Calculated effective hole mass and minimum direct gap for 11 crystals of four elements. Method LAK, program VASP 6.6.1. Crystal structures were relaxed with PBE+D3(BJ) before these calculations. Mean atomic mass: taken from the formula, not computed.

```
crystal            mean atomic mass (u)  hole mass (mₑ)  minimum direct gap (eV)
ZrPtP2Cl2 (Pm)                     69.9             0.1                     0.33
TiSn3SeS7 (P3m1)                   58.9             0.2                     0.68
GaIn3TeSe3 (P3m1)                  97.3             0.4                     0.76
GaIn3TeSe3 (Cm)                    97.3             0.2                     1.00
Ga2In2Se3S (R3m)                   79.8             0.3                     1.12
WMoSe2S2 (P-6m2)                   83.6             0.7                     1.30
Hf2SnSe3S3 (Cm)                    89.9             0.6                     1.43
AgSbH4O4 (P2/m)                    29.8             1.6                     1.55
GaAgH4O4 (P2/m)                    24.6             2.6                     1.56
Al4TeSeS2 (P3m1)                   47.3             0.3                     2.05
ZrSnN2Cl2 (C2/m)                   51.5             1.7                     2.19
```

Where the effective hole mass is larger, the minimum direct gap is mostly larger too. Exception: WMoSe2S2 has the larger effective hole mass (0.7 mₑ vs 0.3 mₑ for Al4TeSeS2), but its minimum direct gap is smaller (1.30 eV vs 2.05 eV). Mean effective hole mass: 0.4 mₑ for the 7 crystals that contain selenium, 1.5 mₑ for the others. GaAgH4O4 has the largest effective hole mass in the table, 2.6 mₑ. ZrPtP2Cl2 has the smallest, 0.1 mₑ.